This table lists the density and lattice parameter a of 10 crystals of the Cu3Au type. The values were calculated with PBE in VASP. Unlike the other values, the mean atomic mass is not a result of the calculations. It is taken from the formula.

| crystal | mean atomic mass (u) | density (g/cm³) | a (Å) |
|---|---|---|---|
| NiH3 | 15 | 5.4 | 2.67 |
| Li3Ti | 17 | 1.6 | 4.13 |
| Si3As | 40 | 4.1 | 4.02 |
| CsAl3 | 53 | 3.2 | 4.81 |
| K3W | 75 | 3.1 | 5.45 |
| MoBr3 | 84 | 6.3 | 4.46 |
| CuMo3 | 88 | 9.8 | 3.90 |
| CrRu3 | 89 | 11.0 | 3.77 |
| Cs3Ti | 112 | 2.8 | 6.42 |
| W3B | 141 | 16.7 | 3.83 |

Of all crystals in the table, Cs3Ti has the largest lattice parameter a, at 6.42 Å. NiH3 has the smallest lattice parameter a, at 2.67 Å. Crystals with a higher density tend to have a smaller lattice parameter a. This is a general trend and not a strict rule. Comparing CsAl3 and Li3Ti shows an exception. The density is higher for CsAl3 (3.2 g/cm³) than for Li3Ti (1.6 g/cm³). The lattice parameter a, however, is larger for CsAl3 (4.81 Å) than for Li3Ti (4.13 Å).